# Formation energy and band gap of crystals of four elements: calculated values

Calculations with PBE in GPAW provided the formation energy and band gap of the 8 crystals of four elements collected in the following table. The mean atomic mass requires no calculation of the crystal, since it is fixed by the chemical formula.

| crystal | mean atomic mass (u) | formation energy (eV/atom) | band gap (eV) |
|---|---|---|---|
| Ge2As2Te4S (Cm) | 93 | -0.024 | 0.168 |
| NaY2Zn8In (Pmm2) | 70 | -0.222 | 0.000 |
| Ti2Pt2SeS7 (Cm) | 66 | -0.773 | 0.388 |
| Sr2CoIrO6 (I4/m) | 52 | -1.670 | 0.000 |
| BaSrZr2O6 (I-42m) | 50 | -3.284 | 3.482 |
| HfV2MoO8 (Cmmm) | 42 | -2.425 | 0.000 |
| SrZrTi2O6 (P4/mmm) | 37 | -2.742 | 0.000 |
| Sc4AlInN6 (Pmmn) | 34 | -1.323 | 0.967 |

The values given here reveal no systematic dependence of the band gap on the mean atomic mass.